## Crystals of the NiAs type that contain nitrogen compared by lattice parameter c and mean nearest-neighbour distance

Calculations with PET-OMAD-S in UPET supplied the lattice parameter c and mean nearest-neighbour distance for the 7 crystals of the NiAs type that contain nitrogen listed here.

| crystal | c (Å) | mean nearest-neighbour distance (Å) |
|---|---|---|
| YN | 5.93 | 2.449 |
| InN | 5.64 | 2.352 |
| ScN | 5.46 | 2.260 |
| GaN | 5.04 | 2.129 |
| VN | 5.26 | 2.046 |
| CrN | 5.10 | 1.994 |
| BN | 3.97 | 1.739 |

As a rule, though not without exceptions, the mean nearest-neighbour distance rises with the lattice parameter c. The tendency does not hold everywhere. For VN, the lattice parameter c is 5.26 Å, above the 5.04 Å of GaN, but the mean nearest-neighbour distance of VN, 2.046 Å, is smaller than that of GaN, 2.129 Å. Of all the entries, YN shows the largest mean nearest-neighbour distance and BN the smallest: 2.449 Å against 1.739 Å.